Table of effective hole mass and lattice parameter b for crystals of space group I2_12_12_1 that contain antimony

For 6 crystals of space group I2_12_12_1 that contain antimony, the table gives the effective hole mass and lattice parameter b as calculated with HSE06 in VASP. Calculations of this kind do not show whether all of these crystals can be made, and some of them exist only on paper.

```
crystal,hole mass (mₑ),b (Å)
ZnSiBiSb,0.1,6.195
ZnGeSbP,0.1,5.832
ZnSiSbAs,0.2,5.883
MgGeSbAs,0.2,6.246
ZnSiSbP,0.2,5.781
MgSnSbP,0.2,6.278
```

We find no clear link between lattice parameter b and effective hole mass in these data.